Using UPET with PET-OMat-S+D3(BJ), we computed the formation energy and longitudinal speed of sound of 16 crystals that contain aluminium. The table gives the values.

| crystal | structure | formation energy (eV/atom) | longitudinal speed of sound (km/s) |
|---|---|---|---|
| AlN | wurtzite | -1.557 | 10.5 |
| AlGaB2N4 | Cm | -0.870 | 10.3 |
| ScAlGaN3 | Imm2 | -1.176 | 8.9 |
| ScAl2Ga2InN6 | Cm | -0.979 | 7.4 |
| Al3GaIn2N6 | Cm | -0.827 | 7.4 |
| LiAl5S8 | F-43m | -1.262 | 7.3 |
| Al4AsP3 | Amm2 | -0.531 | 7.2 |
| Al3AsP2 | Imm2 | -0.520 | 7.0 |
| ScAlInN3 | P2_1 | -1.111 | 7.0 |
| YAlGa2N4 | I-4 | -0.992 | 6.8 |
| AlGa3In2N6 | P31m | -0.549 | 6.8 |
| ScAlGa2In2N6 | P1 | -0.748 | 6.7 |
| Al3In2SbAs4 | R3m | -0.212 | 4.6 |
| AlInSbAs | Pm | -0.127 | 4.2 |
| Al3Ga2InSb6 | C2 | -0.057 | 4.2 |
| MgZn2Al3Sb3Te3 | Cm | -0.271 | 4.1 |

In most cases, the crystals with the higher formation energy showed the lower longitudinal speed of sound. The trend did not hold for AlGaB2N4 and LiAl5S8: AlGaB2N4 had the higher formation energy (-0.870 eV/atom, against -1.262 eV/atom for LiAl5S8), but its longitudinal speed of sound, 10.3 km/s, was higher than that of LiAl5S8, 7.3 km/s. Al3GaIn2N6 and ScAlInN3 also went against the trend: Al3GaIn2N6 had the higher formation energy (-0.827 eV/atom against -1.111 eV/atom), yet its longitudinal speed of sound was higher than that of ScAlInN3 (7.4 km/s against 7.0 km/s). For the 4 crystals that contain antimony, the mean formation energy came to -0.167 eV/atom, compared with -0.927 eV/atom for the others.